For 17 point defects in crystals that contain molybdenum we have calculated the distance to the site's neighbours and change in volume per atom with LDA, using CP2K, and the results are collected in the following table.

```json
[
  {"crystal": "MoSe2", "crystal structure": "P6_3/mmc", "defect": "25% La", "mean distance to neighbours (Å)": 2.9088, "change in volume (%)": 8.297},
  {"crystal": "MoSeS", "crystal structure": "P-3m1", "defect": "25% Bi", "mean distance to neighbours (Å)": 3.0637, "change in volume (%)": 6.459},
  {"crystal": "MoTeSe", "crystal structure": "Pm", "defect": "25% Sb", "mean distance to neighbours (Å)": 2.9657, "change in volume (%)": 2.121},
  {"crystal": "Mo6SnS8", "crystal structure": "R-3", "defect": "6.25% Se", "mean distance to neighbours (Å)": 2.4852, "change in volume (%)": 0.687},
  {"crystal": "TiMoSe2S2", "crystal structure": "P3m1", "defect": "Cl-doped, cell of 24 atoms", "mean distance to neighbours (Å)": 2.4693, "change in volume (%)": 0.557},
  {"crystal": "MoSnS4", "crystal structure": "P-6m2", "defect": "In-doped, cell of 24 atoms", "mean distance to neighbours (Å)": 2.5497, "change in volume (%)": 0.152},
  {"crystal": "CrMoC2", "crystal structure": "P6_3/mmc", "defect": "12.5% Co", "mean distance to neighbours (Å)": 2.0516, "change in volume (%)": -0.218},
  {"crystal": "Mo2Se3S", "crystal structure": "P3m1", "defect": "As-doped, cell of 24 atoms", "mean distance to neighbours (Å)": 2.5098, "change in volume (%)": -0.326},
  {"crystal": "Mo4Se3S5", "crystal structure": "P3m1", "defect": "5% As", "mean distance to neighbours (Å)": 2.5166, "change in volume (%)": -0.372},
  {"crystal": "MoTe2", "crystal structure": "P2_1/m", "defect": "6.25% Bi", "mean distance to neighbours (Å)": 2.8108, "change in volume (%)": -0.567},
  {"crystal": "MoS2", "crystal structure": "P6_3/mmc", "defect": "25% Cu", "mean distance to neighbours (Å)": 2.2908, "change in volume (%)": -0.610},
  {"crystal": "Mo4Te3Se3S2", "crystal structure": "P3m1", "defect": "Sb-doped, cell of 36 atoms", "mean distance to neighbours (Å)": 2.7707, "change in volume (%)": -0.612},
  {"crystal": "Mo2Te3Se", "crystal structure": "Pmm2", "defect": "Br-doped, cell of 24 atoms", "mean distance to neighbours (Å)": 2.5803, "change in volume (%)": -0.818},
  {"crystal": "Mo2TeSeS2", "crystal structure": "P3m1", "defect": "Cl-doped, cell of 24 atoms", "mean distance to neighbours (Å)": 2.4993, "change in volume (%)": -0.868},
  {"crystal": "RbMo3Te3", "crystal structure": "P6_3/m", "defect": "K-doped, cell of 28 atoms", "mean distance to neighbours (Å)": 3.6027, "change in volume (%)": -1.016},
  {"crystal": "TiMoSe4", "crystal structure": "P-6m2", "defect": "25% As", "mean distance to neighbours (Å)": 2.5031, "change in volume (%)": -1.684},
  {"crystal": "Mo4Se5S3", "crystal structure": "P3m1", "defect": "20% P", "mean distance to neighbours (Å)": 2.4167, "change in volume (%)": -3.309}
]
```

Of all the crystals in the table, MoSe2 with 25% La has the largest change in volume per atom, 8.297 %, and Mo4Se5S3 with 20% P the smallest, -3.309 %. Between the distance to the site's neighbours and the change in volume per atom no clear relation can be seen in this table. The distance to the site's neighbours of MoSe2 with 25% La (2.9088 Å) is close to that of MoTeSe with 25% Sb (2.9657 Å). Their change in volume per atom, however, differs clearly, 8.297 % against 2.121 %.